### Memo on substitution energy, change in volume per atom and density of states near the Fermi level of point defects in crystals that contain indium

The table below lists the substitution energy, change in volume per atom and density of states near the Fermi level of 10 point defects in crystals that contain indium, which I calculated with PBEsol in the unnamed code.

| crystal | crystal structure | defect | substitution energy (eV) | change in volume (%) | DOS within 0.4 eV of the Fermi level (states/eV per atom) |
|---|---|---|---|---|---|
| Nb3In | Pm-3n | Hf-doped, cell of 32 atoms | -0.2 | 0.68 | 1.25 |
| Zr6In2Co | P-62m | Hf-doped, cell of 27 atoms | 0.2 | -0.15 | 1.10 |
| In2CoAu2 | P3m1 | Cu-doped, cell of 30 atoms | 0.3 | -1.27 | 0.77 |
| Sc3InN | Pm-3m | Pb-doped, cell of 35 atoms | 0.2 | 0.13 | 0.48 |
| In3Ag | P6_3/mmc | Mn-doped, cell of 24 atoms | 1.2 | -0.47 | 0.47 |
| In | I4/mmm | As-doped, cell of 32 atoms | 0.3 | -0.83 | 0.42 |
| InPd | CsCl type | Ag-doped, cell of 32 atoms | 0.3 | -0.70 | 0.34 |
| In4BSb3As2 | R3m | Pb-doped, cell of 30 atoms | 0.9 | 1.17 | 0.17 |
| MnInO3 | P6_3/mmc | Cd-doped, cell of 30 atoms | 1.3 | 2.86 | 0.12 |
| Ga2InSb2As | P3m1 | Sn-doped, cell of 24 atoms | 0.4 | -0.45 | 0.12 |

I see a tendency for the density of states near the Fermi level to run against the substitution energy: where the substitution energy is higher, the density of states near the Fermi level is mostly lower. Not every crystal fits. Compared with Ag-doped InPd, Mn-doped In3Ag has a higher substitution energy (1.2 eV versus 0.3 eV) but a higher density of states near the Fermi level (0.47 states/eV per atom versus 0.34 states/eV per atom).